Each row of the table is one of 6 films with (110) faces. The columns hold minimum direct gap, electron affinity and surface energy. These were obtained from calculations with PBE+D3(BJ) in VASP 6.6.1.

```
crystal    crystal structure    film  minimum direct gap (eV)  electron affinity (eV)  surface energy (J/m²)
GaAs(110)        zinc blende   6.0 Å                     0.98                     4.7                  0.852
AlSb(110)        zinc blende  19.5 Å                     1.24                     4.2                  0.757
AlN(110)           rock salt   7.2 Å                     0.74                     3.7                  3.896
ZnS(110)         zinc blende   9.5 Å                     2.42                     3.6                  0.682
ZnTe(110)        zinc blende  10.9 Å                     1.71                     3.4                  0.466
LiCl(110)          rock salt   7.2 Å                     5.15                     1.6                  0.514
```

Of all crystals in the table, GaAs(110) has the largest electron affinity, with 4.7 eV. LiCl(110) has the smallest, with 1.6 eV. In this table, a higher surface energy tends to go with a larger electron affinity. The tendency has exceptions. AlN(110) and GaAs(110) are an example of an exception. Although the surface energy of AlN(110) is higher, at 3.896 J/m² against 0.852 J/m², its electron affinity is smaller, at 3.7 eV against 4.7 eV.